Young's modulus, mean nearest-neighbour distance and density for a set of crystals that contain aluminium

SevenNet 0.13.0 calculations with SevenNet-l3i5 gave the Young's modulus, mean nearest-neighbour distance and density of the 11 crystals that contain aluminium in the table.

```json
[
  {"crystal": "Li2TiAl", "structure": "Heusler", "Young's modulus (GPa)": 52.49, "mean nearest-neighbour distance (Å)": 2.6946, "density (g/cm³)": 2.4},
  {"crystal": "AlIn5Sb2As4", "structure": "Pmm2", "Young's modulus (GPa)": 50.70, "mean nearest-neighbour distance (Å)": 2.6483, "density (g/cm³)": 5.2},
  {"crystal": "AlRu", "structure": "CsCl type", "Young's modulus (GPa)": 175.60, "mean nearest-neighbour distance (Å)": 2.6026, "density (g/cm³)": 7.8},
  {"crystal": "Al5Ru", "structure": "I4/mcm", "Young's modulus (GPa)": 79.07, "mean nearest-neighbour distance (Å)": 2.5703, "density (g/cm³)": 3.9},
  {"crystal": "Al3NiIrRu", "structure": "P4mm", "Young's modulus (GPa)": 162.64, "mean nearest-neighbour distance (Å)": 2.5592, "density (g/cm³)": 9.1},
  {"crystal": "AlGa2As3", "structure": "P3m1", "Young's modulus (GPa)": 76.47, "mean nearest-neighbour distance (Å)": 2.4859, "density (g/cm³)": 4.6},
  {"crystal": "Al4Ni3Pt", "structure": "Pm", "Young's modulus (GPa)": 138.02, "mean nearest-neighbour distance (Å)": 2.4470, "density (g/cm³)": 7.7},
  {"crystal": "Al3Ga2InP6", "structure": "Cm", "Young's modulus (GPa)": 98.75, "mean nearest-neighbour distance (Å)": 2.3896, "density (g/cm³)": 3.3},
  {"crystal": "AlGa2P3", "structure": "P3m1", "Young's modulus (GPa)": 102.73, "mean nearest-neighbour distance (Å)": 2.3745, "density (g/cm³)": 3.5},
  {"crystal": "AlInAg2O4", "structure": "P-1", "Young's modulus (GPa)": 107.56, "mean nearest-neighbour distance (Å)": 2.0270, "density (g/cm³)": 6.6},
  {"crystal": "InAlN2", "structure": "P-4m2", "Young's modulus (GPa)": 196.30, "mean nearest-neighbour distance (Å)": 1.9907, "density (g/cm³)": 5.4}
]
```

Of all entries, InAlN2 reaches the highest Young's modulus, 196.30 GPa, while AlIn5Sb2As4 has the lowest Young's modulus, 50.70 GPa. A higher density generally goes with a higher Young's modulus here, though not in every case. An exception: AlIn5Sb2As4 has a higher density than Al3Ga2InP6 (5.2 g/cm³ against 3.3 g/cm³), yet its Young's modulus is lower (50.70 GPa against 98.75 GPa).